Calculated elastic constant C12 and mean nearest-neighbour distance of crystals of space group P3m1

All entries are calculated values: the elastic constant C12 and mean nearest-neighbour distance of 9 crystals of space group P3m1, computed with SevenNet-l3i5 using SevenNet 0.13.0.

\begin{tabular}{lrr}
\hline
crystal & C12 (GPa) & mean nearest-neighbour distance (Å) \\
\hline
Mn2Cd2Te3Se & 40.67 & 2.88 \\
HgPbSe2 & 24.34 & 2.79 \\
ZrGe3Sn4 & 40.88 & 2.64 \\
In3Ni2Cu3Pd4 & 119.01 & 2.61 \\
Al3As2P & 52.25 & 2.42 \\
LaY2ScO6 & 158.41 & 2.27 \\
Nb2GeC & 66.50 & 2.14 \\
NaLiO2 & 118.93 & 1.91 \\
LuScAl2O6 & 115.53 & 1.91 \\
\hline
\end{tabular}

Elastic constant C12 and mean nearest-neighbour distance are negatively correlated in this set: crystals whose elastic constant C12 is higher mostly have a smaller mean nearest-neighbour distance. The trend does not hold for In3Ni2Cu3Pd4 and Nb2GeC. Although the elastic constant C12 of In3Ni2Cu3Pd4, 119.01 GPa, is higher than that of Nb2GeC, 66.50 GPa, the mean nearest-neighbour distance of In3Ni2Cu3Pd4 (2.61 Å) is larger than that of Nb2GeC (2.14 Å). The elastic constant C12 ranges from 24.34 GPa for HgPbSe2 to 158.41 GPa for LaY2ScO6.